# Band gap, effective hole mass and density for a set of crystals that contain oxygen

This table covers 7 crystals that contain oxygen. The columns give band gap, effective hole mass and density, calculated with RPBE using GPAW 26.7.0.

```
crystal,structure,band gap (eV),hole mass (mₑ),density (g/cm³)
TiSiO4,Cmmm,1.15,2.02,4.02
BaTiO3,R3m,2.78,1.62,5.50
SrTiO3,cubic perovskite,1.83,1.23,4.84
YScAl2O6,R32,3.99,0.95,4.56
LaLuAl2O6,Fm-3m,3.31,0.82,7.05
LaScAl2O6,Fm-3m,1.74,0.74,5.16
PbTiO3,cubic perovskite,1.70,0.46,7.84
```

The highest density belongs to PbTiO3. The lowest belongs to TiSiO4. Where the effective hole mass is larger, the density is usually lower. The tendency does not hold for BaTiO3 and YScAl2O6. BaTiO3 has a larger effective hole mass (1.62 mₑ vs. 0.95 mₑ). Its density is nonetheless higher (5.50 g/cm³ vs. 4.56 g/cm³).